The table lists the minimum direct gap and electron affinity of 10 films that contain phosphorus, calculated with WC in GPAW. We relax all structures with PBEsol before these calculations.

```
crystal          crystal structure    film  minimum direct gap (eV)  electron affinity (eV)
Al2GaP3(100)                  Imm2   5.8 Å                      0.6                   5.196
Ga3As2P(100)                Pmn2_1   5.9 Å                      0.8                   4.927
GaInAsP(010)                    Pm  18.3 Å                      0.9                   4.103
InP(110)               zinc blende  14.5 Å                      1.0                   4.180
GaIn2P3(010)                  Imm2  18.2 Å                      1.0                   4.059
AlBPN(11-20)                   R3m   9.5 Å                      1.2                   4.093
In3SbPN(11-20)                P3m1   4.0 Å                      1.5                   3.518
GaIn2As2P(010)                  Cm   4.2 Å                      1.7                   3.501
AlP(11-20)                wurtzite  11.6 Å                      1.7                   4.042
Al2Ga3AsP4(010)                 Cm   3.9 Å                      2.1                   3.812
```

A larger minimum direct gap usually goes with a smaller electron affinity in this set. AlP(11-20) and In3SbPN(11-20) go the other way. AlP(11-20) has the larger minimum direct gap, 1.7 eV against 1.5 eV, and still its electron affinity is larger, 4.042 eV against 3.518 eV. The minimum direct gap ranges from 0.6 eV for Al2GaP3(100) up to 2.1 eV for Al2Ga3AsP4(010).